### Calculated estimated Vickers hardness and Debye temperature for crystals that contain arsenic

We calculated the estimated Vickers hardness and Debye temperature for 16 crystals that contain arsenic, using PET-MAD-S 1.6 in UPET 0.3.1, and collected the results in the table that follows.

| crystal | structure | estimated Vickers hardness (GPa) | elastic Debye temperature (K) |
|---|---|---|---|
| GaIn2As3 | Imm2 | 4.5 | 259.6 |
| In4B2As3P3 | Cm | 6.2 | 337.4 |
| GaInAs2 | P3m1 | 4.8 | 271.7 |
| In5SbAs3P | Cm | 3.8 | 231.2 |
| Ga2SbAs | R3m | 5.2 | 281.8 |
| AlIn3Sb3As | R3m | 3.4 | 214.9 |
| Al3Ga3Sb5As | P3m1 | 4.7 | 276.3 |
| Al4Sb2AsP | Cm | 5.3 | 343.8 |
| B8Sb3As2P3 | P3m1 | 16.4 | 629.3 |
| Al6As5P | Pm | 6.2 | 401.2 |
| GaIn2Sb2As | P3m1 | 3.8 | 224.4 |
| Al2GaSb2As | Imm2 | 4.7 | 290.5 |
| Al4As3P | Pmm2 | 6.3 | 412.5 |
| GaIn4BAs3P3 | Cm | 5.6 | 311.8 |
| Ga8Sb2As3P3 | Pm | 6.2 | 331.9 |
| GaInAsN | R3m | 3.4 | 244.2 |

The estimated Vickers hardness and the Debye temperature go the same way on the whole, in that the higher the one, the higher the other, as a rule rather than without fail. The tendency does not hold for every pair. GaIn2Sb2As has the higher estimated Vickers hardness (3.8 GPa against 3.4 GPa for GaInAsN), yet its Debye temperature of 224.4 K is lower than that of GaInAsN, at 244.2 K. Another exception shows up when you put Ga8Sb2As3P3 next to Al4Sb2AsP. The estimated Vickers hardness of Ga8Sb2As3P3 is higher, 6.2 GPa to 5.3 GPa, while its Debye temperature is lower, 331.9 K to 343.8 K. Averaged over the 3 crystals that contain boron, the Debye temperature is 426.2 K. For the remaining ones it is 291.1 K. If you run down the column, B8Sb3As2P3 has the highest Debye temperature at 629.3 K, and AlIn3Sb3As has the lowest at 214.9 K.